Calculated formation energies of crystals of space group Pmn2_1 that contain tin

The table below lists the formation energies of 17 crystals of space group Pmn2_1 that contain tin, calculated with PBEsol in GPAW. Unlike the other columns, the mean atomic mass is taken from the formula rather than calculated.

```
crystal     formation energy (eV/atom)  mean atomic mass (u)
GeSnO4                           -1.72                    43
Sr2Ca2GeSn                       -0.66                    74
NiCuAgSn                         -0.02                    87
OsSnS                            -0.25                   114
Ti2Ni2SiSn                       -0.63                    60
ScTaSn2                          -0.16                   116
TiSnO4                           -2.41                    38
GeSn2C                            0.54                    81
Ag2PdSn                          -0.22                   110
SnSiO4                           -2.11                    35
Si2Ge3Sn                          0.06                    65
MoSnO4                           -1.77                    46
MgCdSn2O6                        -1.79                    47
Cu2ZnSnS4                        -0.49                    55
AgAuPdSn                         -0.24                   132
Ge2SnPb                           0.15                   118
Ge3Sn                             0.04                    84
```

As a general tendency, a higher formation energy goes with a higher mean atomic mass in this table. Against the tendency, GeSn2C shows a higher formation energy than AgAuPdSn (0.54 eV/atom vs. -0.24 eV/atom), while its mean atomic mass is lower (81 u vs. 132 u). The highest formation energy in the table belongs to GeSn2C (0.54 eV/atom), the lowest to TiSnO4 (-2.41 eV/atom). For the 5 entries that contain oxygen, the mean formation energy comes to -1.96 eV/atom. For the rest it is -0.16 eV/atom.